The table covers 14 crystals of space group R3m. Their formation energies were not measured but calculated, using PBE as implemented in Quantum ESPRESSO 7.5. The mean atomic mass was worked out from the formula and was not part of the computed results.

```
crystal,mean atomic mass (u),formation energy (eV/atom)
Al3CoN,30.8,-0.11
Si6SnC,37.4,0.28
Mg2Zn3Cd2O7,41.5,-1.59
Ge2SnC2,57.6,0.85
Al2Ga3Sb3P2,69.0,-0.26
Al3InSb3N,71.9,-0.08
Si2GeSn2,73.2,0.20
GaIn3As2P2,78.2,-0.24
In5As2P2N,80.0,-0.05
AlGa4Sb3As2,82.1,-0.21
MgPbSeS,85.6,-0.90
Al3In2Sb4As,87.3,-0.15
Ga7Sb6As,92.4,-0.18
Ge4Pb7C3,126.9,0.90
```

The formation energy was highest for Ge4Pb7C3 and lowest for Mg2Zn3Cd2O7, with values of 0.90 eV/atom and −1.59 eV/atom. In this set, the formation energy did not follow the mean atomic mass in any clear way. Of the crystals in the table, 3 contain carbon. Their mean formation energy was 0.68 eV/atom, against −0.32 eV/atom for the others. Calculations of this kind do not show whether a crystal can be made, and some of the crystals here exist only on paper.